### The volume per atom and density of crystals of space group P4/mmm from calculation

This table holds calculated volume per atom and density for 9 crystals of space group P4/mmm. The calculations used PBE and were run in VASP 6.6.1. The mean atomic mass is fixed by the formula of each crystal, so it is not an output of the calculations.

| crystal | volume per atom (Å³) | mean atomic mass (u) | density (g/cm³) |
|---|---|---|---|
| PrMgH | 17.84 | 55 | 5.16 |
| ScAl2As3 | 23.89 | 54 | 3.75 |
| Ti3PdSi | 18.03 | 56 | 5.12 |
| ScSbS3 | 30.72 | 53 | 2.84 |
| GaS3 | 16.68 | 41 | 4.13 |
| Cd6Te | 26.18 | 115 | 7.27 |
| LuHfO2 | 12.61 | 96 | 12.69 |
| K2NaBCl6 | 26.32 | 32 | 2.05 |
| ScSi4O | 19.38 | 29 | 2.48 |

The density is highest for LuHfO2 (12.69 g/cm³) and lowest for K2NaBCl6 (2.05 g/cm³). Where the density is higher, the mean atomic mass is mostly higher too. PrMgH does not follow this: its density is higher than that of Ti3PdSi (5.16 g/cm³ against 5.12 g/cm³), yet its mean atomic mass is lower (55 u against 56 u). The mean density is 3.02 g/cm³ for the 3 crystals that contain scandium and 6.07 g/cm³ for all other crystals in the table. With PBE, volumes usually come out slightly larger than measured ones, which makes the densities slightly too low.